Crystals that contain germanium: computed density and longitudinal speed of sound

Listed below are the density and longitudinal speed of sound of 17 crystals that contain germanium. The values were calculated with the unnamed plane-wave code at the HSE06 level.

| crystal | structure | density (g/cm³) | longitudinal speed of sound (km/s) |
|---|---|---|---|
| Mo3Ge | Pm-3n | 10.106 | 6.7 |
| Ge5SnN8 | Pm | 5.433 | 7.2 |
| Ca2SiGeO6 | Fm-3m | 4.736 | 9.5 |
| MnCd2Re5Ge4 | Cmmm | 11.605 | 4.9 |
| BaAuSi2Ge | I4mm | 7.227 | 4.4 |
| VRuGe | P-6m2 | 9.060 | 6.0 |
| Zn3SiGe2P6 | C2 | 3.897 | 6.4 |
| Ca6SiGeO2 | P4/mmm | 2.966 | 6.8 |
| Si3Ge2SnN8 | Pm | 4.572 | 8.3 |
| IrGe | Pnma | 14.342 | 4.3 |
| ZrCoGe2 | P4/nmm | 7.740 | 5.9 |
| Al3Ni4Ge | Im-3m | 6.835 | 6.3 |
| CoGe2 | I4/mcm | 8.410 | 5.5 |
| PtGe2 | Pnnm | 10.752 | 4.5 |
| SiGe4SnN8 | Pm | 5.181 | 7.2 |
| CoGe2 | I4/mmm | 8.254 | 4.8 |
| Si2Ge3SnN8 | Pm | 4.878 | 8.0 |

A broad inverse correlation between longitudinal speed of sound and density is observed, with a higher longitudinal speed of sound mostly going together with a lower density. This tendency is not followed by Mo3Ge and BaAuSi2Ge. Although the longitudinal speed of sound of Mo3Ge is higher (6.7 km/s against 4.4 km/s), its density of 10.106 g/cm³ is higher than the 7.227 g/cm³ of BaAuSi2Ge. A close match in longitudinal speed of sound between Mo3Ge (6.7 km/s) and Ca6SiGeO2 (6.8 km/s) is not reflected in the density, which amounts to 10.106 g/cm³ and 2.966 g/cm³, respectively. The 4 crystals that contain tin show a mean longitudinal speed of sound of 7.7 km/s, compared with 5.8 km/s for the remaining ones. The longitudinal speeds of sound range from 4.3 km/s for IrGe to 9.5 km/s for Ca2SiGeO6.